Log entry: band gap, density, mean nearest-neighbour distance and formation energy of crystals that contain zinc

Below are the band gap, density, mean nearest-neighbour distance and formation energy for 10 crystals that contain zinc. I computed every value with LDA in SIESTA.

```
crystal	structure	band gap (eV)	density (g/cm³)	mean nearest-neighbour distance (Å)	formation energy (eV/atom)
Zn4Te3Se	Pm-3m	0.0	7.180	2.7550	-0.1647
Zn3CdTe2SeS	P3m1	0.0	5.521	2.4927	-0.3852
ZnPbTe2	P-4m2	0.2	6.103	2.7709	-0.0829
ZnSn3O4	Pmm2	0.5	6.044	2.1016	-1.4289
K2ZnCdAs2	P-6m2	0.0	4.253	2.8308	-0.4076
Zn4SiGeO8	I-4	2.6	5.213	1.7726	-2.0776
ZnSn3O4	Fmm2	1.2	6.146	2.0668	-1.4408
ZnCd2HgS4	Pc	0.8	5.626	2.4071	-0.6538
Mg3ZnO4	Cm	2.3	3.850	1.9985	-2.8118
Sc2ZnSnN4	Pm	0.9	5.061	2.0408	-1.2539
```

The formation energy runs from -2.8118 eV/atom for Mg3ZnO4 up to -0.0829 eV/atom for ZnPbTe2. Where the formation energy is higher, the mean nearest-neighbour distance is usually larger too. The rule is not strict.

Compare Zn4Te3Se and K2ZnCdAs2. The formation energy of Zn4Te3Se is higher (-0.1647 eV/atom against -0.4076 eV/atom), and still its mean nearest-neighbour distance is smaller (2.7550 Å against 2.8308 Å). Mean formation energy: -1.9398 eV/atom over the 4 crystals that contain oxygen, -0.4914 eV/atom over all others.